### Table of distance to the site's neighbours, change in volume per atom and substitution energy for tantalum-doped crystals

Here we compare 7 tantalum-doped crystals. We calculate their distance to the site's neighbours, change in volume per atom and substitution energy with PET-MAD-S 1.6, using UPET.

```
crystal,crystal structure,defect,mean distance to neighbours (Å),change in volume (%),substitution energy (eV)
CaMo2PbO8,I-4,"Ta-doped, cell of 24 atoms",1.872,-3.291,-0.9
ReO3,ReO3 type,"Ta-doped, cell of 32 atoms",1.930,1.441,-3.8
TiN,rock salt,"Ta-doped, cell of 32 atoms",2.142,0.724,1.7
ZrHfNbN3,Imm2,"Ta-doped, cell of 30 atoms",2.250,-0.614,1.6
ZrPt3Si4,Pm,"Ta-doped, −3% biaxial strain in the (001) plane, cell of 32 atoms",2.726,-0.664,0.4
Mo,bcc,"Ta-doped, cell of 32 atoms",2.765,0.294,-0.5
WMo2,I4/mmm,"Ta-doped, cell of 27 atoms",2.766,0.360,-0.3
```

Here the change in volume per atom gives no clear guide to the distance to the site's neighbours. Of all entries, Ta-doped ReO3 shows the largest change in volume per atom (1.441 %), while Ta-doped CaMo2PbO8 shows the smallest change in volume per atom (-3.291 %).

The defects are neutral, and their energies refer to atoms exchanged with the pure elements.